Calculations with PET-MAD-S 1.6+D3(BJ) in UPET provided the mean nearest-neighbour distance and density of 9 crystals of space group Imm2, which are summarized in the table below. Note on the table: the mean atomic mass follows from the formula and is not an output of the calculations.

```
crystal      mean nearest-neighbour distance (Å)  mean atomic mass (u)  density (g/cm³)
As4TeSeS4                                 2.3376                  63.4            3.767
GaIn2AsP2                                 2.4785                  72.7            4.959
AlB2N3                                    1.6071                  15.1            3.498
Cd3Te2Se                                  2.7073                 111.9            5.734
WMo3Se8                                   2.5229                  92.0            7.349
InB7N8                                    1.4988                  18.9            3.021
GaB2As3                                   2.1260                  52.7            5.454
Mg2Zn2CdTe5                               2.7109                  93.0            4.950
WSeS                                      2.4414                  98.3            8.425
```

Among these crystals, Mg2Zn2CdTe5 has the largest mean nearest-neighbour distance (2.7109 Å), while InB7N8 has the smallest (1.4988 Å). There is a general tendency for the mean nearest-neighbour distance to be larger in crystals whose mean atomic mass is higher. An exception is found in WSeS and WMo3Se8. The mean atomic mass is 98.3 u for WSeS and 92.0 u for WMo3Se8, so WSeS has the higher mean atomic mass, while its mean nearest-neighbour distance, 2.4414 Å, is smaller than that of WMo3Se8, 2.5229 Å.